# Computed band gaps for crystals of space group Cm that contain selenium

AM05 calculations performed in SIESTA provide the band gaps of the 9 crystals of space group Cm that contain selenium collected here. The crystal structures used here had previously been relaxed with PBEsol. Of the quantities in the table, the mean atomic mass alone is fixed by the formula and is not a calculated result.

```
crystal,mean atomic mass (u),band gap (eV)
Mg5Se2S3,38,2.94
Zn5Se2S3,58,1.98
Cd5Se2S3,82,1.00
Mn2TeSe,79,0.87
Mg3Cd3Se2S4,58,0.59
Ge2BiSbSe5,97,0.23
Ge2BiSbTe4Se,118,0.00
Ge2BiSbTeSe4,102,0.00
Hg5Se2S3,126,0.00
```

A larger band gap is, for most entries, accompanied by a lower mean atomic mass. The trend does not hold for Cd5Se2S3 and Mg3Cd3Se2S4. Although the band gap of Cd5Se2S3, 1.00 eV, is larger than that of Mg3Cd3Se2S4, 0.59 eV, the mean atomic mass of Cd5Se2S3 (82 u) is higher than that of Mg3Cd3Se2S4 (58 u). Averaged over the 3 crystals that contain germanium, the band gap is 0.08 eV. For the remaining crystals the mean is 1.23 eV. The band gap decreases steadily along the series Zn5Se2S3 1.98 eV, Cd5Se2S3 1.00 eV, Hg5Se2S3 0.00 eV, which descends one group of the periodic table. The band gaps obtained here with AM05 are expected to be smaller than measured ones, as is usual for this method.